### Table of crystals of space group P4/mmm with Fermi velocity and elastic constant C33

We tabulate the Fermi velocity and elastic constant C33 for 14 crystals of space group P4/mmm. Every entry was calculated. The method is PBEsol, and the program is GPAW.

```
crystal  mean Fermi velocity (×10⁵ m/s)  C33 (GPa)
Al2PtMo                             3.6     201.57
HgPbTe2                             5.8      94.37
LuIn2Si                             7.4     103.75
NaPb                               10.7      41.76
Nb2RuMo                             4.0     429.53
Ga2NiPt                             6.5     203.71
YAlAs2                              5.9     158.86
Al3Co                               5.7     159.02
Pb2SbF                              5.5      53.41
LuIn2Ge                             7.6     101.93
TaVC2                               5.2     748.37
Pd2SiGe                             6.8     125.35
V3Mo                                3.8     318.84
TiTaAl2                             4.7     209.26
```

- Crystals with a higher Fermi velocity mostly have a lower elastic constant C33. This is a tendency, not a strict rule.
- An exception: Ga2NiPt has a Fermi velocity of 6.5 ×10⁵ m/s, above the 5.5 ×10⁵ m/s of Pb2SbF. Its elastic constant C33, 203.71 GPa, is higher than the 53.41 GPa of Pb2SbF.
- The elastic constant C33 ranges from 41.76 GPa to 748.37 GPa. The low end is NaPb. The high end is TaVC2.